Minimum direct gap and effective electron mass across crystals that contain scandium

The table below collects the minimum direct gap and effective electron mass for 9 crystals that contain scandium, computed with PW91 in SIESTA. Just so it's clear where the structures come from, they had been relaxed with PBEsol beforehand, not with the method used for these values. Mean atomic mass is different: there is no calculation behind it, just the chemical formula.

| crystal | structure | mean atomic mass (u) | minimum direct gap (eV) | electron mass (mₑ) |
|---|---|---|---|---|
| ScAgGe2O6 | R-3 | 39.41 | 2.153 | 0.410 |
| YScAlN3 | I4mm | 33.81 | 0.480 | 0.196 |
| Sc2GaInO6 | P-3m1 | 37.04 | 2.215 | 0.297 |
| ScZnInO4 | R3m | 41.31 | 2.001 | 0.266 |
| BaSc2ZrO6 | P4/mmm | 41.45 | 1.350 | 0.751 |
| LaScO3 | P2_1/m | 46.37 | 4.064 | 0.796 |
| ScInN2 | R-3m | 46.95 | 2.543 | 0.685 |
| Sc2AlGaO6 | R3 | 28.26 | 4.520 | 2.309 |
| ScAlN2 | R-3m | 24.99 | 2.571 | 0.360 |

Nothing in the table has a minimum direct gap above that of Sc2AlGaO6, 4.520 eV, or below that of YScAlN3, 0.480 eV. On the whole, minimum direct gap and effective electron mass go up together, in the sense that crystals whose minimum direct gap is larger mostly have a larger effective electron mass. Take Sc2GaInO6 and BaSc2ZrO6, though. The minimum direct gap of Sc2GaInO6 is larger, 2.215 eV to 1.350 eV, but its effective electron mass, at 0.297 mₑ, is smaller than the 0.751 mₑ of BaSc2ZrO6.